Calculated mean nearest-neighbour distance, elastic constant C44 and Young's modulus for crystals of four elements

Values of mean nearest-neighbour distance, elastic constant C44 and Young's modulus were calculated for 18 crystals of four elements using PET-OMAD-S in UPET and are tabulated here.

```
crystal      structure  mean nearest-neighbour distance (Å)  C44 (GPa)  Young's modulus (GPa)
ZrHfAl4C5          R3m                                2.080     124.89                  307.8
Ba2TiNbO6        Fm-3m                                2.176     100.47                  257.4
ZrHfCN            P3m1                                2.283      19.96                  198.3
Ga3In3As2N4       P3m1                                2.169      41.34                  111.2
BeCdSi2As4         I-4                                2.343      51.84                  100.2
Cd2SiGeP4          I-4                                2.336      46.17                   92.5
Ga3In2As4P         R3m                                2.459      26.93                   80.2
ZnSnAsP            R3m                                2.449      26.87                   73.1
Cd4SnTe4Se         R3m                                2.961      28.61                   57.8
In6Sb4AsP         P3m1                                2.705      19.23                   55.6
GaCuBTe4           I-4                                2.376      25.02                   47.7
Li2NbSbSe6         R-3                                2.566      22.93                   47.2
Zn2Cd2Te3Se        R3m                                2.608      15.08                   46.7
SrMg2AlIn         I4mm                                2.916      29.81                   38.9
Mg3Hg4Se5S2        R3m                                2.563      11.60                   36.4
Sr2CuWS6         Fm-3m                                2.532      15.25                   29.6
K4ZnAsP            R3m                                2.843       3.76                   19.0
Cs2YAgI6        P4/mmm                                3.132       3.28                   17.1
```

The largest and smallest values of elastic constant C44 are found for ZrHfAl4C5 (124.89 GPa) and Cs2YAgI6 (3.28 GPa) respectively. In general, a higher elastic constant C44 goes with a higher Young's modulus in this table. Compare SrMg2AlIn and ZrHfCN: the elastic constant C44 is 29.81 GPa for SrMg2AlIn and 19.96 GPa for ZrHfCN, so SrMg2AlIn has the higher elastic constant C44. Its Young's modulus is nevertheless lower, at 38.9 GPa against 198.3 GPa.